**Maximum zone-centre phonon frequency without LO shift, minimum optical phonon frequency and volume per atom of crystals of space group Cmmm that contain molybdenum**

This table holds the calculated maximum zone-centre phonon frequency without LO shift, minimum optical phonon frequency and volume per atom of 12 crystals of space group Cmmm that contain molybdenum. The calculations were done in UPET 0.3.1 at the PET-OMat-S level. The mean atomic mass is taken from the formula of each crystal rather than from the calculations.

```
crystal   max. phonon at Γ, no LO shift (cm⁻¹)  mean atomic mass (u)  min. optical phonon at Γ (cm⁻¹)  volume per atom (Å³)
Mo8N5                                   659.76                    64                           -171.2                 11.64
TiMoN                                   677.53                    53                            -80.0                 12.32
TaMoO4                                  775.00                    57                            -59.3                 12.43
Co2WMo                                  240.74                    99                             70.8                 13.04
Re3MoO12                                880.84                    53                             32.2                 13.68
VMoSi2                                  404.37                    51                           -132.4                 13.74
W3MoO12                                 975.34                    52                           -308.1                 14.24
TiRu4Mo3                                277.52                    92                             92.1                 14.77
WMo                                     240.10                   140                            136.4                 15.98
NbWMo2                                  244.27                   117                             96.7                 16.45
NbMo                                    232.70                    94                            181.3                 16.92
NbMoS4                                  441.22                    53                             42.2                 19.52
```

NbMo has the highest minimum optical phonon frequency of all entries (181.3 cm⁻¹), while W3MoO12 has the lowest (-308.1 cm⁻¹). The maximum zone-centre phonon frequency without LO shift and the minimum optical phonon frequency tend to move in opposite directions: where the maximum zone-centre phonon frequency without LO shift is higher, the minimum optical phonon frequency is usually lower. This does not hold for Re3MoO12 and Mo8N5. The maximum zone-centre phonon frequency without LO shift of Re3MoO12 is higher (880.84 cm⁻¹ against 659.76 cm⁻¹), but its minimum optical phonon frequency of 32.2 cm⁻¹ is higher than the -171.2 cm⁻¹ of Mo8N5. A further case that runs against the tendency: TaMoO4 has a higher maximum zone-centre phonon frequency without LO shift than VMoSi2 (775.00 cm⁻¹ and 404.37 cm⁻¹), and still its minimum optical phonon frequency is higher, at -59.3 cm⁻¹ compared with -132.4 cm⁻¹ for VMoSi2. If you take only the 3 crystals that contain niobium, the mean minimum optical phonon frequency is 106.7 cm⁻¹, compared with -46.6 cm⁻¹ for the rest. When a phonon frequency appears with a minus sign, read it as an imaginary frequency. The structure is then not stable in this form.